**Table of minimum direct gaps for crystals of space group Cm**

Here are 14 crystals of space group Cm. The columns show minimum direct gaps. These are calculated values. The method is LDA, and the program is CP2K. These calculations used fixed structures. They had been relaxed earlier with PBE. The mean atomic mass is known from the formula alone. The calculations do not produce it.

| crystal | mean atomic mass (u) | minimum direct gap (eV) |
|---|---|---|
| Sc3AlB2N6 | 22.3 | 1.518 |
| Cd5Te3Se2 | 110.3 | 0.168 |
| GeSn2Te2Se | 107.4 | 0.397 |
| ZrSiC2 | 35.8 | 0.306 |
| VGaSb4O10 | 48.0 | 2.188 |
| AlGaO3 | 28.9 | 2.881 |
| Al3GaO6 | 24.7 | 3.704 |
| Al3Ga2As3P2 | 50.7 | 1.351 |
| Cs2Rb2Se3S3 | 77.0 | 0.873 |
| MgZnO2 | 30.4 | 1.676 |
| AlGaIn2O6 | 42.2 | 1.309 |
| ZnCd3Se2S2 | 78.1 | 0.458 |
| Si7SnC8 | 25.7 | 1.748 |
| MgCd3O4 | 53.2 | 0.162 |

Al3GaO6 has the largest minimum direct gap in the table, at 3.704 eV. MgCd3O4 has the smallest, at 0.162 eV. There is an inverse trend here. Where the minimum direct gap is larger, the mean atomic mass is mostly lower. GeSn2Te2Se and MgCd3O4 break this trend. GeSn2Te2Se has the larger minimum direct gap of the two, 0.397 eV against 0.162 eV. Yet its mean atomic mass is higher: 107.4 u against 53.2 u. Averages help here. The 5 crystals that contain gallium reach a mean minimum direct gap of 2.287 eV. The rest give a mean of 0.812 eV.

Not all of these crystals may be possible to make. Calculations of this kind cannot tell. Some are known only on paper.